**Formation energy, density, bulk modulus and Young's modulus of crystals that contain fluorine**

The table below lists formation energy, density, bulk modulus and Young's modulus for 15 crystals that contain fluorine, calculated with PET-MAD-S 1.6 in UPET.

```json
[
  {"crystal": "CaSiF6", "structure": "Fm-3m", "formation energy (eV/atom)": -3.773, "density (g/cm³)": 2.478, "bulk modulus (GPa)": 70, "Young's modulus (GPa)": 74.6},
  {"crystal": "LaH2F", "structure": "P4/mmm", "formation energy (eV/atom)": -1.634, "density (g/cm³)": 2.582, "bulk modulus (GPa)": 43, "Young's modulus (GPa)": 48.7},
  {"crystal": "LiBF4", "structure": "P-43m", "formation energy (eV/atom)": -3.143, "density (g/cm³)": 2.652, "bulk modulus (GPa)": 44, "Young's modulus (GPa)": 56.0},
  {"crystal": "NaMgF3", "structure": "cubic perovskite", "formation energy (eV/atom)": -3.489, "density (g/cm³)": 2.953, "bulk modulus (GPa)": 80, "Young's modulus (GPa)": 121.2},
  {"crystal": "Ca4BrClF6", "structure": "Pm", "formation energy (eV/atom)": -3.806, "density (g/cm³)": 3.103, "bulk modulus (GPa)": 45, "Young's modulus (GPa)": 58.7},
  {"crystal": "Mg2Zn2H5F3", "structure": "Cm", "formation energy (eV/atom)": -1.226, "density (g/cm³)": 3.325, "bulk modulus (GPa)": 73, "Young's modulus (GPa)": 71.7},
  {"crystal": "BaSrCl2F2", "structure": "R-3m", "formation energy (eV/atom)": -3.354, "density (g/cm³)": 3.612, "bulk modulus (GPa)": 30, "Young's modulus (GPa)": 23.1},
  {"crystal": "Sr4H3F5", "structure": "P-43m", "formation energy (eV/atom)": -2.918, "density (g/cm³)": 3.838, "bulk modulus (GPa)": 59, "Young's modulus (GPa)": 84.6},
  {"crystal": "Cs3KF4", "structure": "Pm-3m", "formation energy (eV/atom)": -2.858, "density (g/cm³)": 4.170, "bulk modulus (GPa)": 26, "Young's modulus (GPa)": 31.1},
  {"crystal": "ZnCd2Br4F2", "structure": "P4/mmm", "formation energy (eV/atom)": -1.452, "density (g/cm³)": 4.372, "bulk modulus (GPa)": 34, "Young's modulus (GPa)": 29.9},
  {"crystal": "CaCdF4", "structure": "Pmmn", "formation energy (eV/atom)": -3.396, "density (g/cm³)": 4.784, "bulk modulus (GPa)": 97, "Young's modulus (GPa)": 88.9},
  {"crystal": "CsTlBrF", "structure": "P4mm", "formation energy (eV/atom)": -1.940, "density (g/cm³)": 5.005, "bulk modulus (GPa)": 15, "Young's modulus (GPa)": 12.4},
  {"crystal": "RbReN2F2", "structure": "C2/c", "formation energy (eV/atom)": -1.275, "density (g/cm³)": 5.376, "bulk modulus (GPa)": 37, "Young's modulus (GPa)": 44.7},
  {"crystal": "LaYCF", "structure": "P3m1", "formation energy (eV/atom)": -1.753, "density (g/cm³)": 5.934, "bulk modulus (GPa)": 75, "Young's modulus (GPa)": 125.0},
  {"crystal": "CaHgF3", "structure": "R3c", "formation energy (eV/atom)": -2.824, "density (g/cm³)": 5.984, "bulk modulus (GPa)": 57, "Young's modulus (GPa)": 50.2}
]
```

Of all entries, LaYCF shows the highest Young's modulus and CsTlBrF the lowest: 125.0 GPa against 12.4 GPa. In most pairs of crystals, the one with the higher Young's modulus also has the higher bulk modulus. The tendency does not hold for Sr4H3F5 and Mg2Zn2H5F3. With Young's modulus values of 84.6 GPa and 71.7 GPa, the bulk modulus of Sr4H3F5 is lower: 59 GPa against 73 GPa. LaYCF and CaCdF4 also break the tendency. LaYCF has the higher Young's modulus of the two, 125.0 GPa against 88.9 GPa, but its bulk modulus of 75 GPa is lower than the 97 GPa of CaCdF4. The 3 crystals that contain bromine have a mean Young's modulus of 33.7 GPa. The others average 68.3 GPa.

Calculations like these say nothing about whether every crystal here can be made, and some are known only on paper.